# Band gaps of crystals of space group P6_3/mmc

For 8 crystals of space group P6_3/mmc, the table reports band gaps as obtained from calculations with LDA (VWN). These calculations were carried out in FLEUR. The crystal structures were relaxed beforehand with PBEsol. The mean atomic mass is included for reference. It is obtained from the formula rather than computed.

```
crystal,mean atomic mass (u),band gap (eV)
AlCuO2,30.63,2.01
GaCuO2,41.32,0.99
CrMoN2,43.99,0.00
LiInC,44.59,0.35
InCuO2,52.59,0.36
Ti2InGe,70.80,0.00
TlCuO2,74.98,0.00
SrAuSb,135.45,0.00
```

Moving one element down its group gives the series AlCuO2 2.01 eV, GaCuO2 0.99 eV, InCuO2 0.36 eV, TlCuO2 0.00 eV. The band gap goes down with each step. Where the band gap is larger, the mean atomic mass is usually lower.

A counterexample is found in InCuO2 and CrMoN2. With 0.36 eV against 0.00 eV, InCuO2 has the larger band gap. With 52.59 u against 43.99 u, its mean atomic mass is still higher than that of CrMoN2. A mean band gap of 0.84 eV is found for the 4 crystals that contain oxygen. The other crystals give a mean of 0.09 eV.